The lattice parameter c, mean nearest-neighbour distance, density and density of states near the Fermi level of crystals of space group I4/mmm that contain boron from calculation

Calculations with the unnamed code at the PBE level supply the lattice parameter c, mean nearest-neighbour distance, density and density of states near the Fermi level of the 6 crystals of space group I4/mmm that contain boron assembled in the table.

```
crystal,c (Å),mean nearest-neighbour distance (Å),density (g/cm³),DOS within 0.2 eV of the Fermi level (states/eV per atom)
LaB2,6.9777,1.934,4.681,0.56
Sc3BN4,8.0547,1.887,3.934,0.03
Pt2BC2,10.0736,1.730,13.166,0.41
LuNi2B2C,10.5551,1.849,8.513,0.50
Ge2BC2,9.8331,1.662,4.782,0.16
Ga2BC2,10.2288,1.700,5.149,0.15
```

Taken together, the entries show the lattice parameter c growing with the density in most cases, so that a higher density mostly goes with a larger lattice parameter c. One departure from the trend concerns LaB2 and Sc3BN4. Although the density of LaB2 is higher, at 4.681 g/cm³ compared with 3.934 g/cm³, its lattice parameter c is smaller, 6.9777 Å against 8.0547 Å. At one end of the range of lattice parameters c stands LuNi2B2C with 10.5551 Å, at the other LaB2 with 6.9777 Å.